Calculations with PBEsol in the unnamed plane-wave code were carried out for 11 crystals of space group P3m1. The table gives the resulting elastic constant C13, c-axis Drude plasma energy and Poisson's ratio.

| crystal | C13 (GPa) | c-axis Drude plasma energy (eV) | Poisson's ratio |
|---|---|---|---|
| VWCN | 150 | 2.0 | 0.205 |
| Zr2TaC2N | 171 | 5.0 | 0.227 |
| NbVBC | 191 | 6.3 | 0.261 |
| TaMoAsC | 173 | 3.5 | 0.264 |
| HfMoN | 150 | 4.8 | 0.274 |
| TaVN | 178 | 5.4 | 0.277 |
| Al3CoRh | 92 | 4.7 | 0.296 |
| NiCuRu2 | 150 | 5.0 | 0.316 |
| AgPdSnSb | 60 | 5.1 | 0.366 |
| InAuPdSb | 84 | 5.1 | 0.374 |
| TiCuAg | 96 | 3.7 | 0.391 |

At the two ends of the range in Poisson's ratio are VWCN, with 0.205, and TiCuAg, with 0.391. As a rule, the crystals whose Poisson's ratio is higher are those whose elastic constant C13 is lower. The tendency is not without exceptions. One departure from the trend concerns TaVN and VWCN. With a Poisson's ratio of 0.277, TaVN lies above VWCN at 0.205, but its elastic constant C13, 178 GPa, is higher than that of VWCN, 150 GPa. Among the crystals in the table, 4 contain carbon. Their mean Poisson's ratio is 0.239, while that of the rest is 0.328.